**Electron affinity and band gap results for films with (100) faces that contain oxygen**

The table below lists the electron affinity and band gap of 16 films with (100) faces that contain oxygen, calculated with PBE in GPAW.

```
crystal          crystal structure                    film  electron affinity (eV)  band gap (eV)
KClO3(100)                    Pnma                  20.7 Å                   1.172           5.34
Na4ZrCO6(100)                   C2                   9.3 Å                   1.487           2.87
HfO2(100)                 P4_2/nmc                  16.2 Å                   1.884           3.74
Zr3Hf2O10(100)                   –  9 Å, Hf at the surface                   2.022           3.07
CsNa2BO3(100)                 Pmmn                   8.8 Å                   2.300           1.67
Si3Se2O4(100)                    –  8 Å, Se at the surface                   2.335           3.42
Sr2TiSnO6(100)                I4/m                   5.6 Å                   2.457           2.94
Mg2Ti3O8(100)                 C2/m                   4.9 Å                   2.554           2.83
PbSbBrO2(100)                 I4mm                   3.9 Å                   3.096           2.58
TiSnO4(100)                  I-4m2                   5.8 Å                   4.253           2.16
NaCuO2(100)                   C2/m                   8.6 Å                   5.084           0.36
AlIn2Cu3O6(100)               C2/m                   7.1 Å                   5.443           0.18
CdSnO3(100)                   C2/m                  11.6 Å                   6.078           0.83
SnO2(100)                   rutile                   9.6 Å                   6.514           1.51
WO3(100)                    P4/ncc                   8.0 Å                   6.737           1.70
TeO3(100)                     Pnma                   5.3 Å                   7.603           0.68
```

The largest band gap in the table belonged to KClO3(100), at 5.34 eV, and the smallest to AlIn2Cu3O6(100), at 0.18 eV. A larger band gap mostly went together with a smaller electron affinity. Against the tendency, WO3(100) shows a larger band gap than NaCuO2(100) (1.70 eV vs. 0.36 eV), while its electron affinity is larger (6.737 eV vs. 5.084 eV).